Calculation setup: r2SCAN, code VASP. The table gives maximum shift of a host atom, outward shift of the neighbours, maximum gap near the Fermi level and defect formation energy for 14 point defects in crystals that contain phosphorus.

```
crystal	crystal structure	defect	max. shift of a host atom (Å)	mean outward shift of neighbours (Å)	max. gap near the Fermi level (eV)	defect formation energy (eV)
In4As3P	R3m	In vacancy (site 3 of 4), cell of 31 atoms	0.4	-0.13	0.3	4.40
Ga3In3AsP5	P3m1	P vacancy (site 4 of 5), cell of 35 atoms	0.4	-0.24	0.5	2.81
GaBP2	R3m	P-on-Ga antisite, cell of 28 atoms	0.2	0.04	0.6	1.76
B3AsP2	I-4m2	B vacancy (next to 2 As and 2 P), cell of 29 atoms	0.2	-0.04	0.6	3.51
NaSnP	P6_3mc	Sn-on-Na antisite, cell of 24 atoms	0.1	-0.08	0.6	2.21
Ga2In2AsP3	R3m	In-on-Ga antisite (next to 1 As and 3 P), cell of 32 atoms	0.2	0.12	0.7	0.11
Ba2TlPCl2	P-6m2	Cl-on-P antisite, cell of 24 atoms	0.7	0.16	0.7	-3.16
ZnGeP2	I-42d	Ge vacancy, cell of 31 atoms	0.1	-0.07	1.1	4.55
B2PN	P3m1	P vacancy, cell of 35 atoms	0.3	-0.17	1.1	2.78
AlIn2AsP2	Imm2	As vacancy, cell of 29 atoms	0.5	-0.10	1.1	3.86
Na4HgP2	R-3m	Na vacancy (10-fold site), cell of 27 atoms	0.4	-0.10	1.2	1.99
Al2Ga4As3P3	Pm	Ga-on-Al antisite (site 2 of 2), cell of 24 atoms	0.0	0.00	1.5	0.42
LaYP2O8	I-4m2	O vacancy (site 1 of 2), cell of 35 atoms	0.1	-0.10	4.2	5.30
BPO4	I-4	O vacancy, cell of 29 atoms	0.5	-0.26	7.1	4.85
```

In most cases, the crystal with the larger outward shift of the neighbours has the lower defect formation energy. The Ge vacancy in ZnGeP2 and the P vacancy in B2PN do not fit the tendency. The outward shift of the neighbours of the Ge vacancy in ZnGeP2 is larger (−0.07 Å against −0.17 Å), while its defect formation energy is higher (4.55 eV against 2.78 eV). A further exception is the B vacancy in B3AsP2 against the Na vacancy in Na4HgP2. The B vacancy in B3AsP2 has −0.04 Å for outward shift of the neighbours and the Na vacancy in Na4HgP2 has −0.10 Å, so the B vacancy in B3AsP2 has the larger outward shift of the neighbours, while the defect formation energy of the B vacancy in B3AsP2 (3.51 eV) is higher than that of the Na vacancy in Na4HgP2 (1.99 eV). The outward shift of the neighbours of the Cl-on-P antisite in Ba2TlPCl2 is the largest in the set (0.16 Å), and that of the O vacancy in BPO4 is the smallest (−0.26 Å). The defects are neutral, and their energies are for atoms exchanged with the pure elements.